The table lists the densities of states near the Fermi level of 7 crystals that contain molybdenum, calculated with WC in Elk. The crystal structures had been relaxed beforehand with r2SCAN. The mean atomic mass follows directly from the formula of each crystal and is not a calculated result.

<table>
<tr><th>crystal</th><th>mean atomic mass (u)</th><th>DOS within 0.2 eV of the Fermi level (states/eV per atom)</th></tr>
<tr><td>TiMoN2 (P-3m1)</td><td>42.96</td><td>0.319</td></tr>
<tr><td>MoB (Cmcm)</td><td>53.38</td><td>0.455</td></tr>
<tr><td>MoB2 (P6/mmm)</td><td>39.19</td><td>0.497</td></tr>
<tr><td>Ti2GaMo (P4/mmm)</td><td>65.35</td><td>0.657</td></tr>
<tr><td>Ti2AlMo (P4/mmm)</td><td>54.67</td><td>0.672</td></tr>
<tr><td>Pt3Mo (I4/mmm)</td><td>170.30</td><td>0.776</td></tr>
<tr><td>Ti2NiMo (P4/mmm)</td><td>62.59</td><td>0.936</td></tr>
</table>

The density of states near the Fermi level is highest for Ti2NiMo, with 0.936 states/eV per atom, and lowest for TiMoN2, with 0.319 states/eV per atom. The density of states near the Fermi level and the mean atomic mass tend to rise together, with a higher density of states near the Fermi level usually accompanied by a higher mean atomic mass. The tendency does not hold for MoB2 compared with TiMoN2. With density of states near the Fermi level values of 0.497 states/eV per atom and 0.319 states/eV per atom, their mean atomic masses are 39.19 u and 42.96 u, so the mean atomic mass of MoB2 is lower.